The table below lists the formation energies of 14 crystals of space group Pm, as calculated with r2SCAN+D3(BJ) in GPAW. Of the quantities listed, only the mean atomic mass is independent of the calculations, since it is fixed by the formula.

| crystal | mean atomic mass (u) | formation energy (eV/atom) |
|---|---|---|
| Sn4Se3S5 | 72.67 | −0.5386 |
| Bi4Sb4TeSe5S6 | 101.89 | −0.3672 |
| Sb4Te2SeS3 | 91.74 | −0.2546 |
| Bi5Sb3Se12 | 117.89 | −0.3703 |
| NbW3Te8 | 138.77 | −0.2273 |
| Nb2W2Te3S5 | 91.38 | −0.8080 |
| W3MoTe2Se3S3 | 102.98 | −0.6362 |
| Hf2Sn2Se5S3 | 90.45 | −1.0325 |
| InSb3Te6 | 124.57 | −0.1931 |
| BiSb3Te6 | 133.99 | −0.1568 |
| VWMo2Se8 | 88.20 | −0.6321 |
| In8Te3Se3S2 | 100.15 | −0.5882 |
| Pt4Se7S | 113.76 | −0.4458 |
| ZrTaW2SeS7 | 78.60 | −1.1226 |

In general, the formation energy increases with the mean atomic mass, although the correspondence is not strict. Nb2W2Te3S5 departs from this trend. Its mean atomic mass is higher than that of Sn4Se3S5 (91.38 u against 72.67 u), yet its formation energy is lower (−0.8080 eV/atom against −0.5386 eV/atom).